This brief covers 6 crystals that contain zinc. The mean nearest-neighbour distance, maximum zone-centre phonon frequency without LO shift and band gap in the table come from my BLYP+D3 calculations in SIESTA 5.4.2.

| crystal | mean nearest-neighbour distance (Å) | max. phonon at Γ, no LO shift (cm⁻¹) | band gap (eV) |
|---|---|---|---|
| ZnCd2Te3 (Cm) | 2.76 | 170.9 | 0.593 |
| ZnPbTeSe (Pmm2) | 2.75 | 203.5 | 0.000 |
| ZnTe (zinc blende) | 2.68 | 181.4 | 1.061 |
| ZnCdTeSe (Pmm2) | 2.60 | 191.2 | 0.548 |
| ZnCdCl4 (C2/m) | 2.54 | 261.1 | 3.618 |
| Zn5TeC2 (P-62m) | 2.11 | 782.6 | 0.162 |

Crystals with a larger mean nearest-neighbour distance mostly have a lower maximum zone-centre phonon frequency without LO shift, though not in every case. I note an exception in ZnPbTeSe and ZnTe. The mean nearest-neighbour distance is 2.75 Å for ZnPbTeSe and 2.68 Å for ZnTe, and the maximum zone-centre phonon frequency without LO shift is 203.5 cm⁻¹ and 181.4 cm⁻¹, so the maximum zone-centre phonon frequency without LO shift of ZnPbTeSe is higher.